# Calculated density of states near the Fermi level, change in volume per atom and substitution energy for aluminium-doped crystals

Calculations with r2SCAN+rVV10 in the unnamed code gave the density of states near the Fermi level, change in volume per atom and substitution energy of the 7 aluminium-doped crystals listed here.

| crystal | crystal structure | defect | DOS within 0.4 eV of the Fermi level (states/eV per atom) | change in volume (%) | substitution energy (eV) |
|---|---|---|---|---|---|
| Fe2B | I4/mcm | Al-doped, cell of 24 atoms | 0.5 | 5.05 | 1.915 |
| Co2B | I4/mcm | Al-doped, cell of 24 atoms | 0.7 | 4.59 | 1.706 |
| Ni2Si3 | P6_3/mmc | Al-doped, cell of 30 atoms | 0.3 | 2.39 | 1.859 |
| In2Ni3Se2 | R-3m | Al-doped, cell of 28 atoms | 0.4 | 1.90 | 0.172 |
| Co | hcp | Al-doped, cell of 36 atoms | 0.8 | 1.00 | -0.447 |
| ThRh2Si2 | I4/mmm | Al-doped, cell of 25 atoms | 0.5 | 0.81 | 0.494 |
| Fe | fcc | Al-doped, cell of 27 atoms | 0.8 | 0.12 | -0.850 |

The highest substitution energy was calculated for Al-doped Fe2B, at 1.915 eV, and the lowest substitution energy for Al-doped Fe, at -0.850 eV. The table showed a tendency for crystals of larger change in volume per atom to have a higher substitution energy. Compared with Al-doped Ni2Si3, Al-doped Co2B had a larger change in volume per atom, 4.59 % against 2.39 %, but a lower substitution energy, 1.706 eV against 1.859 eV, contrary to the tendency. Defect energies were calculated for neutral defects, with atoms exchanged with the pure elements.